Net spin moment per atom and Fermi velocity for a set of crystals that contain oxygen

For 12 crystals that contain oxygen, we calculated net spin moment per atom and Fermi velocity with WC, using FLEUR. The results are given in the following table. Structural relaxation had been done separately, with PBE, prior to the calculations reported here. Note on the table: the mean atomic mass follows from the formula and is not an output of the calculations.

| crystal | structure | net moment per atom (μB) | mean Fermi velocity (×10⁵ m/s) | mean atomic mass (u) |
|---|---|---|---|---|
| LiNiO2 | P4/mmm | 0.00 | 3.40 | 24.41 |
| LiNiO2 | C2/m | 0.25 | 1.40 | 24.41 |
| MnO | rock salt | 2.36 | 3.60 | 35.47 |
| NiO | rock salt | 0.84 | 3.05 | 37.35 |
| NdO | P6_3/mmc | 1.95 | 0.34 | 80.12 |
| LiNiO2 | R-3m | 0.25 | 1.59 | 24.41 |
| MnCoO2 | R-3m | 0.50 | 0.94 | 36.47 |
| NdO | rock salt | 1.79 | 0.53 | 80.12 |
| CoNiO2 | R-3m | 0.25 | 1.31 | 37.41 |
| NdO | zinc blende | 1.98 | 0.24 | 80.12 |
| LiCoO2 | P4/mmm | 0.59 | 3.13 | 24.47 |
| MgFeO2 | R-3m | 1.00 | 1.96 | 28.04 |

When the crystals are compared pairwise, the one with the larger net spin moment per atom mostly has the higher mean atomic mass too. An exception is found in MgFeO2 and CoNiO2. The net spin moment per atom is 1.00 μB for MgFeO2 and 0.25 μB for CoNiO2, so MgFeO2 has the larger net spin moment per atom, while its mean atomic mass, 28.04 u, is lower than that of CoNiO2, 37.41 u. Among the entries, 3 contain neodymium. Their mean net spin moment per atom is 1.91 μB, compared with 0.67 μB for the rest.